**Calculated band gaps of crystals that contain selenium**

Calculations with GPAW at the TASK level yielded the band gaps reported below for 11 crystals that contain selenium. The crystal structures used in these calculations had previously been relaxed at the rev-vdW-DF2 level. The mean atomic mass given in the table follows from the composition alone and does not depend on the calculations.

```
crystal    structure  mean atomic mass (u)  band gap (eV)
Mo2Te3Se       P-6m2                   109          0.199
Sn4TeSeS2       Pmm2                    93          0.663
MoSe2       P6_3/mmc                    85          1.163
SnPSe3          C2/m                    77          1.183
WMoSe4         P-6m2                    99          1.225
Sn2SeS        P2_1/m                    87          1.291
Pb8Se7S         Amm2                   140          1.303
Ge2SeS        Pmc2_1                    64          1.356
GePSe3          C2/m                    68          1.415
Ge2SeS        P2_1/c                    64          1.443
Ge2SeS        P2_1/m                    64          1.460
```

Among the crystals in the table, Ge2SeS (P2_1/m) has the largest band gap (1.460 eV), whereas Mo2Te3Se has the smallest (0.199 eV). In general, a higher mean atomic mass goes along with a smaller band gap in this set. For Pb8Se7S and MoSe2 the tendency does not hold. With 140 u, the mean atomic mass of Pb8Se7S is higher than the 85 u of MoSe2, yet its band gap, 1.303 eV, is larger than 1.163 eV. A further exception concerns Sn2SeS and SnPSe3: although Sn2SeS has the higher mean atomic mass (87 u against 77 u), its band gap of 1.291 eV is larger than the 1.183 eV found for SnPSe3. For the 4 crystals that contain germanium, the mean band gap amounts to 1.419 eV, whereas the other crystals have a mean of 1.004 eV.